## Effective hole mass and minimum direct gap of crystals of three elements: calculated values

The table lists the calculated effective hole mass and minimum direct gap of 14 crystals of three elements, obtained at the mBJ level with VASP 6.6.1. The structures used here had first been relaxed with rev-vdW-DF2.

```
crystal  structure  hole mass (mₑ)  minimum direct gap (eV)
GeSn3O4       C2/m             1.8                    1.182
ZnSnO2      P4/nmm             1.0                    1.465
GeSnS4       P-3m1             1.0                    1.830
W3MoSe8       Pmm2             0.9                    1.230
MgCdO2      P4/nmm             0.9                    3.017
CdSnO2        P4mm             0.9                    1.720
B3SbN2        P31m             0.9                    2.554
ZnGeO2      Cmc2_1             0.9                    3.231
SrSnO2        P4mm             0.7                    1.641
B2PN          Pmm2             0.6                    2.227
B3PN2           Cm             0.6                    2.777
GeSnS2        P4mm             0.5                    0.806
B3AsN2          Cm             0.4                    2.311
GeSnS2        Pma2             0.4                    1.010
```

Across these crystals, the effective hole mass and the minimum direct gap appeared to vary independently.